# Calculated ionisation energy and minimum direct gap of films with (11-20) faces

Using the unnamed code at the HSE06 level, we calculated the ionisation energy and minimum direct gap of 12 films with (11-20) faces. The table summarizes the results.

| crystal | crystal structure | film | ionisation energy (eV) | minimum direct gap (eV) |
|---|---|---|---|---|
| In2S3(11-20) | R-3c | 9.9 Å | 6.842 | 1.51 |
| MgTiO3(11-20) | R3c | 5.1 Å | 7.681 | 5.05 |
| MgZn2P2(11-20) | P-3m1 | 9.8 Å | 4.954 | 1.40 |
| CsIBr2(11-20) | R-3m | 12.8 Å | 6.659 | 3.16 |
| Mg3N2(11-20) | R-3c | 10.8 Å | 3.290 | 1.37 |
| ZnInAsSe(11-20) | R3m | 16.7 Å | 5.570 | 1.54 |
| CdSnO3(11-20) | R3c | 8.3 Å | 7.449 | 2.22 |
| BaNiF6(11-20) | R-3m | 7.3 Å | 10.567 | 4.25 |
| Y2ZnNiO6(11-20) | R-3 | 8.1 Å | 7.327 | 2.02 |
| GaCdSbSe(11-20) | R3m | 19.4 Å | 5.281 | 1.34 |
| BaAgP(11-20) | P6_3/mmc | 11.1 Å | 3.636 | 0.81 |
| ScInS2(11-20) | P6_3/mmc | 7.3 Å | 4.826 | 2.07 |

Among these crystals, the minimum direct gap of MgTiO3(11-20) is largest, at 5.05 eV. That of BaAgP(11-20) is smallest, at 0.81 eV. A larger minimum direct gap mostly goes with a higher ionisation energy.

ScInS2(11-20) departs from this trend: its minimum direct gap of 2.07 eV exceeds the 1.51 eV of In2S3(11-20), yet its ionisation energy of 4.826 eV is lower than the 6.842 eV of In2S3(11-20). The mean minimum direct gap is 3.10 eV among the 3 crystals that contain oxygen and 1.94 eV among the others.